Density, bulk modulus and Young's modulus of crystals of space group P1

The table lists density, bulk modulus and Young's modulus for 14 crystals of space group P1, calculated with MACE-MPA-0 in MACE.

| crystal | density (g/cm³) | bulk modulus (GPa) | Young's modulus (GPa) |
|---|---|---|---|
| GaAuGeTe3Se | 6.221 | 24.63 | 34.8 |
| MgZnCd2Te3Se | 4.955 | 38.58 | 39.4 |
| MgGeSbAs | 4.234 | 39.35 | 25.7 |
| SiGeC2O8 | 2.703 | 58.13 | 78.4 |
| La8Se7SO4 | 5.989 | 65.45 | 75.0 |
| Al5Sb2AsP2 | 3.514 | 72.83 | 90.2 |
| CaZnCd2O4 | 5.134 | 84.88 | 56.4 |
| PdPt3Bi3Sb5 | 10.795 | 87.52 | 91.1 |
| Li2Ga2SiGe3O12 | 4.335 | 99.18 | 101.6 |
| Mg3ZnCd4O8 | 5.148 | 99.42 | 81.7 |
| ZrHf3Te2S2O4 | 8.331 | 113.11 | 92.1 |
| YScAl2N4 | 4.451 | 115.69 | 214.0 |
| LuGaAg2O4 | 7.705 | 122.42 | 109.7 |
| Si2AsP3O14 | 3.666 | 147.50 | 233.8 |

Density spans from 2.703 g/cm³ for SiGeC2O8 to 10.795 g/cm³ for PdPt3Bi3Sb5. In this set, bulk modulus does not follow density in any clear way. Density averages 3.568 g/cm³ over the 3 crystals that contain silicon and 6.043 g/cm³ over the remaining ones.

These calculations do not show whether all of these crystals can be made. Some exist only on paper.